The following values of the elastic constant C12, elastic constant C44, lattice parameter a and maximum zone-centre phonon frequency without LO shift refer to 9 crystals with the Heusler structure that contain ruthenium and were obtained from PET-OMAD-S calculations performed with UPET.

```
crystal	C12 (GPa)	C44 (GPa)	a (Å)	max. phonon at Γ, no LO shift (cm⁻¹)
AlRu2W	249	128.64	6.0672	305.96
AlGaRu2	163	117.35	5.9618	320.04
V2RuW	158	108.76	6.0175	266.54
Ga2IrRu	158	97.60	5.9989	214.43
LiAl2Ru	101	95.82	5.9715	448.40
LiGa2Ru	111	82.44	5.9817	395.64
LiIn2Ru	91	72.10	6.4285	341.70
LiCd2Ru	94	67.11	6.3779	337.21
RuWGe2	174	52.29	6.1181	207.72
```

Taken as a whole, the data suggest that a higher maximum zone-centre phonon frequency without LO shift is usually accompanied by a lower elastic constant C12. The tendency does not hold for AlRu2W and Ga2IrRu. With a maximum zone-centre phonon frequency without LO shift of 305.96 cm⁻¹, AlRu2W exceeds Ga2IrRu (214.43 cm⁻¹) in this respect, but its elastic constant C12 of 249 GPa is higher than that of Ga2IrRu, which is 158 GPa. The maximum zone-centre phonon frequency without LO shift ranges from 207.72 cm⁻¹ for RuWGe2 to 448.40 cm⁻¹ for LiAl2Ru.